The volume per atom and density of states near the Fermi level of 9 crystals that contain palladium were determined by HSE06 calculations in VASP and are presented below.

```
crystal               volume per atom (Å³)  DOS within 0.2 eV of the Fermi level (states/eV per atom)
PdTe (zinc blende)                   26.54                                                      0.649
PdTe (rock salt)                     21.25                                                      0.486
Pd2Si (antifluorite)                 15.24                                                      0.477
PdTe (NiAs type)                     21.31                                                      0.389
FePd3 (Cu3Au type)                   14.52                                                      0.342
Pd3Sn (Fm-3m)                        16.07                                                      0.316
Li2AlPd (F-43m)                      13.98                                                      0.308
CuPd (CsCl type)                     13.51                                                      0.195
HfPd3 (Cu3Au type)                   15.69                                                      0.120
```

Crystals with a larger volume per atom tend to have a higher density of states near the Fermi level. This tendency is not without exceptions. Although Pd3Sn has the larger volume per atom (16.07 Å³ against 15.24 Å³ for Pd2Si), its density of states near the Fermi level of 0.316 states/eV per atom is lower than that of Pd2Si, 0.477 states/eV per atom. Among the crystals considered, PdTe (zinc blende) has the largest volume per atom (26.54 Å³), while CuPd has the smallest (13.51 Å³).